### A computational survey of distance to the site's neighbours, change in volume per atom, density of states near the Fermi level and substitution energy in point defects in crystals that contain nitrogen

Calculated values of the distance to the site's neighbours, change in volume per atom, density of states near the Fermi level and substitution energy are presented for 9 point defects in crystals that contain nitrogen. The calculations were carried out with VASP 6.6.1 at the PBEsol level.

```
crystal,crystal structure,defect,mean distance to neighbours (Å),change in volume (%),DOS within 0.4 eV of the Fermi level (states/eV per atom),substitution energy (eV)
Ga3PN2,P3m1,"Si-doped, cell of 36 atoms",1.775,-0.01,0.11,-0.164
TaN,P-62m,"O-doped, cell of 36 atoms",2.167,0.13,0.15,-0.510
Hf4C3N,R-3m,"P-doped, cell of 32 atoms",2.423,2.50,0.19,1.002
Zr2HfNbN4,P-6m2,"B-doped, cell of 32 atoms",2.272,1.02,0.30,2.193
TiTaCN,R3m,"B-doped, cell of 28 atoms",2.179,0.61,0.32,0.567
Zr2TaNbN4,Pmm2,"Sb-doped, cell of 32 atoms",2.352,2.11,0.34,5.722
ZrHfTiN3,P3m1,"P-doped, cell of 24 atoms",2.393,4.62,0.35,3.159
WN,WC type,"Mo-doped, cell of 36 atoms",2.212,-0.07,0.51,-0.618
HfMoN2,P-6m2,"Na-doped, cell of 36 atoms",2.307,-0.38,0.51,1.166
```

A larger distance to the site's neighbours is, for the most part, accompanied by a higher substitution energy. P-doped Hf4C3N and B-doped Zr2HfNbN4 run counter to this tendency. The distance to the site's neighbours of P-doped Hf4C3N (2.423 Å) exceeds that of B-doped Zr2HfNbN4 (2.272 Å), whereas the substitution energy of P-doped Hf4C3N (1.002 eV) is lower than that of B-doped Zr2HfNbN4 (2.193 eV). Likewise, Mo-doped WN exceeds Si-doped Ga3PN2 in distance to the site's neighbours, with a larger value of 2.212 Å against 1.775 Å, whilst its substitution energy of -0.618 eV is lower than the -0.164 eV obtained for Si-doped Ga3PN2. Values of the substitution energy range from -0.618 eV for Mo-doped WN to 5.722 eV for Sb-doped Zr2TaNbN4.

Defect energies are given for neutral defects, taking the pure elements as the reservoirs for exchanged atoms.